Calculations with LDA in VASP 6.6.1 gave volume per atom and Fermi velocity for 12 crystals of space group P4/mmm. The results are listed below. The mean atomic mass comes from the formula, not from the calculations.

```
crystal	volume per atom (Å³)	mean atomic mass (u)	mean Fermi velocity (×10⁵ m/s)
ZnPt	13.691	130	11.789
CoW	12.438	121	5.172
TaAl2W	15.441	105	4.778
TaRuCN	10.105	77	4.096
CsCeO2	21.219	76	1.139
Zn3Ni	12.289	64	6.781
SeS	18.875	56	14.556
TiPdSi2	13.579	53	4.365
ZrVSi2	16.414	50	2.941
GaCuS2	14.911	49	7.297
LiNiCu2	10.589	48	5.271
SrCuO2	12.557	46	6.798
```

Sorting by Fermi velocity gives no clear order in the mean atomic mass. The Fermi velocity is almost equal for CoW (5.172 ×10⁵ m/s) and LiNiCu2 (5.271 ×10⁵ m/s). The mean atomic mass is not: 121 u for CoW, 48 u for LiNiCu2. The Fermi velocity is highest for SeS (14.556 ×10⁵ m/s) and lowest for CsCeO2 (1.139 ×10⁵ m/s).